Calculated minimum direct gaps for crystals that contain nitrogen

Minimum direct gaps of 8 crystals that contain nitrogen, from WC calculations in FLEUR. Crystal structures relaxed with PBEsol before these calculations. Mean atomic mass: from the formula, not from the calculations.

```
crystal,structure,minimum direct gap (eV),mean atomic mass (u)
Mg2NF,I4_1/amd,2.3,20
YAl2N3,Immm,2.0,31
AlGa2N3,P6_3mc,2.5,35
YAlGaN3,P3m1,1.8,38
Ge5SnN8,R-3m,1.3,42
InAlN2,P-4m2,1.1,42
Sn3N4,I-43d,0.3,59
Hf3N4,I-43d,1.0,84
```

AlGa2N3 has the largest minimum direct gap (2.5 eV), and Sn3N4 has the smallest minimum direct gap (0.3 eV). Crystals with a higher mean atomic mass mostly have a smaller minimum direct gap. An exception is AlGa2N3: its mean atomic mass is higher than that of Mg2NF (35 u against 20 u), yet its minimum direct gap is larger (2.5 eV against 2.3 eV).